# Calculated formation energy, density and mean nearest-neighbour distance of crystals that contain aluminium

Calculations with PBE, performed in GPAW, provide the formation energy, density and mean nearest-neighbour distance of the 9 crystals that contain aluminium gathered in the following table. Note that the mean atomic mass is determined by the composition, not by the calculations.

\begin{tabular}{lrrrrr}
\hline
crystal & structure & formation energy (eV/atom) & density (g/cm³) & mean nearest-neighbour distance (Å) & mean atomic mass (u) \\
\hline
KAlAgF5 & Pmmm & -2.69 & 3.53 & 2.06 & 33.6 \\
Al2CuAgO4 & P-6m2 & -1.97 & 5.51 & 1.94 & 36.2 \\
Al12W & Im-3 & -0.08 & 3.85 & 2.74 & 39.0 \\
AlGa & CsCl type & 0.08 & 4.45 & 2.86 & 48.4 \\
TiNbAl2 & Pmmm & -0.36 & 4.90 & 2.82 & 48.7 \\
AlCo6Mo & P4/mmm & -0.12 & 8.72 & 2.51 & 59.6 \\
Al4PdIr & P4/mmm & -0.54 & 6.40 & 2.57 & 67.8 \\
AlCd2Ag & F-43m & 0.13 & 7.46 & 2.96 & 89.9 \\
La2Al2Au6SiSn & C2/m & -0.56 & 10.91 & 2.79 & 138.4 \\
\hline
\end{tabular}

Crystals with a higher formation energy tend to have a larger mean nearest-neighbour distance as well. Not every pair follows this pattern. Although AlCo6Mo has a higher formation energy than La2Al2Au6SiSn, -0.12 eV/atom versus -0.56 eV/atom, its mean nearest-neighbour distance of 2.51 Å is smaller than that of La2Al2Au6SiSn, which is 2.79 Å. At one end of the range stands AlCd2Ag, with a mean nearest-neighbour distance of 2.96 Å, and at the other Al2CuAgO4, with 1.94 Å.